Point defects in crystals that contain lead, calculated density of states near the Fermi level and distance to the site's neighbours

The table below gives the density of states near the Fermi level and distance to the site's neighbours of 12 point defects in crystals that contain lead, which I calculated with r2SCAN in VASP.

```
crystal    crystal structure                      defect  DOS within 0.4 eV of the Fermi level (states/eV per atom)  mean distance to neighbours (Å)
NbPbO3      cubic perovskite  Al-doped, cell of 40 atoms                                                      0.358                             2.91
NaPb3             Cu3Au type                    16.7% In                                                      0.428                             3.43
Mg2Pb           antifluorite                      25% Al                                                      0.239                             2.86
Si5Pb                   P3m1  Ga-doped, cell of 24 atoms                                                      0.088                             2.38
ZrTaPb2O6             P4/mmm                     4.17% N                                                      0.346                             2.01
Si3Pb                  P-4m2  Al-doped, cell of 32 atoms                                                      0.192                             2.45
PdPb2                 I4/mcm  Ga-doped, cell of 24 atoms                                                      0.457                             3.35
Co3Pb2S2                R-3m                      25% Al                                                      0.389                             2.77
Si3Pb3N8                  C2                     12.5% S                                                      0.180                             2.26
SrYPb6                 Fm-3m  Ga-doped, cell of 32 atoms                                                      0.413                             3.41
Ag5Pb2O6               P-31m                      25% In                                                      0.064                             2.19
Pt3Pb             Cu3Au type  Sb-doped, cell of 32 atoms                                                      0.327                             2.86
```

As a rule, a higher density of states near the Fermi level goes with a larger distance to the site's neighbours in this table, with some exceptions. The tendency does not hold for ZrTaPb2O6 with 4.17% N and Ga-doped Si5Pb. Although ZrTaPb2O6 with 4.17% N has the higher density of states near the Fermi level, 0.346 states/eV per atom compared with 0.088 states/eV per atom, its distance to the site's neighbours of 2.01 Å is smaller than the 2.38 Å of Ga-doped Si5Pb. Among the 3 entries that contain silicon, the distance to the site's neighbours averages 2.36 Å. The remaining crystals average 2.87 Å. The distance to the site's neighbours ranges from 2.01 Å for ZrTaPb2O6 with 4.17% N to 3.43 Å for NaPb3 with 16.7% In.